I ran rSCAN calculations in GPAW for 13 point defects in crystals that contain silicon, and the table gives the change in volume per atom and distance to the site's neighbours that came out of them.

| crystal | crystal structure | defect | change in volume (%) | mean distance to neighbours (Å) |
|---|---|---|---|---|
| Co4SiGe3 | R3 | 25% Zn, +1% biaxial strain in the (0001) plane | 3.98 | 2.66 |
| SiSn | P-6m2 | 25% Pb | 2.15 | 2.71 |
| Co2PdPtSi2 | P-4m2 | 25% Cu | 1.54 | 2.38 |
| Si5Ge7 | P3m1 | 20% P | 0.09 | 2.39 |
| CoSi | R3 | 25% Fe, +1.6% biaxial strain in the (111) plane | 0.02 | 2.52 |
| PtSi | Pnma | 25% Zn | 0.31 | 2.68 |
| Si2GeSnC2 | I-4m2 | Bi-doped, cell of 30 atoms | 1.44 | 2.28 |
| TiWSi2 | P-6m2 | 25% Ga | 1.18 | 2.84 |
| NiSi2 | fluorite | 25% Zn | 7.34 | 2.48 |
| RuSi | CsCl type | 12.5% Pd | 1.69 | 2.57 |
| BaSi2 | CdI2 type | 16.7% Ta | −1.45 | 2.74 |
| SiC | P3m1 | 20% N | −1.43 | 1.87 |
| Si5Ge3 | P-43m | 20% In | 8.33 | 2.54 |

The distance to the site's neighbours and the change in volume per atom do not appear to be related in any clear way here. I find almost the same distance to the site's neighbours for CoSi with 25% Fe and Si5Ge3 with 20% In, 2.52 Å against 2.54 Å, while the change in volume per atom differs clearly: 0.02 % against 8.33 %. Of all the crystals here, Si5Ge3 with 20% In has the largest change in volume per atom (8.33 %), while BaSi2 with 16.7% Ta has the smallest (−1.45 %).